The table lists the shear modulus, elastic constant C12 and minimum optical phonon frequency of 10 crystals of space group P-3m1, calculated with PBE+D3(BJ) in VASP.

```
crystal   shear modulus (GPa)  C12 (GPa)  min. optical phonon at Γ (cm⁻¹)
Al2S3                      26      48.32                             -113
PtSnS4                     29      47.77                               33
In2S3                      20      39.12                              -90
In2Se2S                    15      34.28                             -116
SnSeS                      21      31.64                               31
TiSnSe4                    22      28.16                               25
ZrTi2S6                    32      25.60                               35
ZrHfSe4                    27      23.66                               27
Zr3HfSe8                   27      23.03                               61
Hf2TiSe6                   28      22.42                               21
```

The minimum optical phonon frequency is highest for Zr3HfSe8 (61 cm⁻¹) and lowest for In2Se2S (-116 cm⁻¹). Sorted by minimum optical phonon frequency, the crystals fall roughly into the same order by shear modulus. A higher minimum optical phonon frequency usually comes with a higher shear modulus. Compare SnSeS (minimum optical phonon frequency 31 cm⁻¹, shear modulus 21 GPa) with Hf2TiSe6 (minimum optical phonon frequency 21 cm⁻¹, shear modulus 28 GPa). The minimum optical phonon frequency is higher for SnSeS, but the shear modulus is lower, contrary to the tendency. The tendency is also broken by Zr3HfSe8 and PtSnS4. Although the minimum optical phonon frequency of Zr3HfSe8 is higher, at 61 cm⁻¹ against 33 cm⁻¹, its shear modulus of 27 GPa is lower than the 29 GPa of PtSnS4. Averaged over the 3 crystals that contain zirconium, the minimum optical phonon frequency is 41 cm⁻¹, compared with -30 cm⁻¹ for the rest. In the table, a negative frequency denotes an imaginary frequency. An imaginary frequency shows that the structure is not stable in this form.